### The minimum direct gap, mean nearest-neighbour distance and ionisation energy of films with (101) faces

Calculations with r2SCAN+D3(BJ)-ATM in the unnamed code give the minimum direct gap, mean nearest-neighbour distance and ionisation energy of the 6 films with (101) faces listed in the table below.

<table>
<tr><th>crystal</th><th>crystal structure</th><th>film</th><th>minimum direct gap (eV)</th><th>mean nearest-neighbour distance (Å)</th><th>ionisation energy (eV)</th></tr>
<tr><td>HfO2(101)</td><td>P4_2/nmc</td><td>5.8 Å</td><td>5.1</td><td>2.082</td><td>6.894</td></tr>
<tr><td>TiO2(101)</td><td>I4_1/amd</td><td>10.5 Å</td><td>3.4</td><td>1.861</td><td>7.820</td></tr>
<tr><td>ZrSO(101)</td><td>P4/nmm</td><td>9.3 Å</td><td>1.6</td><td>2.270</td><td>5.572</td></tr>
<tr><td>BiVO4(101)</td><td>I4_1/a</td><td>14.0 Å</td><td>2.7</td><td>1.798</td><td>6.240</td></tr>
<tr><td>GeO2(101)</td><td>rutile</td><td>12.1 Å</td><td>2.5</td><td>1.820</td><td>7.679</td></tr>
<tr><td>SrCu2S2(101)</td><td>I4/mmm</td><td>10.7 Å</td><td>1.0</td><td>2.440</td><td>4.527</td></tr>
</table>

The minimum direct gap tends to follow the ionisation energy. Crystals whose ionisation energy is higher mostly show a larger minimum direct gap, though not in every case. TiO2(101) is an exception: its ionisation energy is higher than that of HfO2(101) (7.820 eV against 6.894 eV), yet its minimum direct gap is smaller, 3.4 eV against 5.1 eV. The largest minimum direct gap in the table belongs to HfO2(101) (5.1 eV), the smallest to SrCu2S2(101) (1.0 eV).